The table holds band gap and effective hole mass for 11 crystals of four elements. The values come from r2SCAN+D3(BJ) calculations run in VASP. All calculations use structures relaxed earlier with PBE. No calculation lies behind the mean atomic mass. The formula fixes it.

```
crystal	band gap (eV)	mean atomic mass (u)	hole mass (mₑ)
Mg2Cd3HgTe6 (Cm)	1.2	112.67	0.28
CuAg3Br2Cl2 (R-3m)	0.4	77.23	1.91
Ga3SbAsP (Cm)	0.5	72.80	0.09
Zn5PbSe3S3 (P3m1)	1.0	72.27	0.51
Al3InSb2P2 (Pm)	0.4	62.65	0.21
CsKTeCl6 (F-43m)	2.9	56.92	2.32
MgZnCdS3 (P3m1)	2.1	49.71	0.57
MgCdSn2O6 (R3)	2.2	47.01	2.28
SiGeSn2O8 (P2/m)	1.8	38.84	1.46
SiGe2SnO8 (P1)	3.5	35.00	3.71
ZnAl6SnN8 (Pm)	2.7	28.63	0.78
```

On the whole, sorting by effective hole mass also sorts by band gap, with some departures. The tendency fails for CuAg3Br2Cl2 and Mg2Cd3HgTe6. Although CuAg3Br2Cl2 has the larger effective hole mass (1.91 mₑ against 0.28 mₑ), its band gap is smaller (0.4 eV against 1.2 eV).